## Table of net spin moments per atom for crystals of two elements

Net spin moments per atom were calculated for 21 crystals of two elements with PBE in Quantum ESPRESSO 7.5 and are collected below. Mean atomic mass: taken from the formula, not computed.

```
crystal,mean atomic mass (u),net moment per atom (μB)
SrV2 (P4_332),63.2,0.4
FeO (R-3m),35.9,0.0
NiIr (Fd-3m),125.5,0.5
VSe (R-3m),65.0,0.0
Co2Te3 (R-3),100.1,0.2
MnBe12 (I4/mmm),12.5,0.1
Fe4Pt (I4/mmm),83.7,2.3
Ni2Rh3 (C2/m),85.2,0.3
Fe3Si (Pm-3n),48.9,1.7
VO2 (P3_121),27.6,0.3
Co2Ru3 (P-3m1),84.2,0.5
MnNi (P4/mmm),56.8,2.2
Fe3Co5 (Pmm2),57.8,2.0
CoRu7 (Pmmm),95.8,0.2
CoRh (WC type),80.9,1.3
Ni2Ir (I4/mcm),103.2,0.3
Ni7Pd (Pmmm),64.7,0.6
Co3Ir (Pmm2),92.3,1.4
FeCo (P2_1/m),57.4,2.2
ZrV (CsCl type),71.1,1.1
V3O4 (Fd-3m),31.0,0.3
```

Mean atomic mass and net spin moment per atom show no consistent trend here.